The table lists distance to the site's neighbours and change in volume per atom for 15 point defects in crystals that contain scandium. All values were calculated with PBEsol in VASP.

<table>
<tr><th>crystal</th><th>crystal structure</th><th>defect</th><th>mean distance to neighbours (Å)</th><th>change in volume (%)</th></tr>
<tr><td>Sc2AlN3</td><td>P-3m1</td><td>16.7% Si</td><td>2.7683</td><td>11.3</td></tr>
<tr><td>ScAlO3</td><td>R3c</td><td>Sn-doped, cell of 40 atoms</td><td>2.1629</td><td>4.2</td></tr>
<tr><td>ScAuSn</td><td>half-Heusler</td><td>25% Y</td><td>2.8602</td><td>2.7</td></tr>
<tr><td>ScInN2</td><td>R-3m</td><td>25% C</td><td>2.3738</td><td>2.3</td></tr>
<tr><td>Y6ScAlN8</td><td>C2/m</td><td>12.5% C</td><td>2.3860</td><td>2.2</td></tr>
<tr><td>ScCuTeO</td><td>Pmm2</td><td>12.5% Ca</td><td>2.2030</td><td>2.0</td></tr>
<tr><td>Y2Sc2InN5</td><td>I4/mmm</td><td>20% C</td><td>2.3493</td><td>2.0</td></tr>
<tr><td>Sc2GaN3</td><td>I4/mmm</td><td>Zr-doped, cell of 30 atoms</td><td>2.2182</td><td>1.3</td></tr>
<tr><td>YSc2InN4</td><td>P4mm</td><td>25% Zr, −0.75% biaxial strain in the (001) plane</td><td>2.2587</td><td>0.4</td></tr>
<tr><td>ScRu</td><td>CsCl type</td><td>Zr-doped, cell of 32 atoms</td><td>2.7329</td><td>0.4</td></tr>
<tr><td>Sc2PCl3</td><td>P4/mmm</td><td>16.7% S</td><td>2.5113</td><td>0.2</td></tr>
<tr><td>ScIn2Cu3O6</td><td>P-3m1</td><td>Co-doped, cell of 36 atoms</td><td>1.7955</td><td>0.2</td></tr>
<tr><td>Sc3AlN4</td><td>R-3m</td><td>Ge-doped, cell of 32 atoms</td><td>2.0990</td><td>0.1</td></tr>
<tr><td>ScGaSb2</td><td>R-3m</td><td>14.3% Zn</td><td>2.8035</td><td>−0.4</td></tr>
<tr><td>ScZrAgS4</td><td>Imma</td><td>O-doped, cell of 28 atoms</td><td>2.3406</td><td>−1.4</td></tr>
</table>

No clear link between change in volume per atom and distance to the site's neighbours appears here.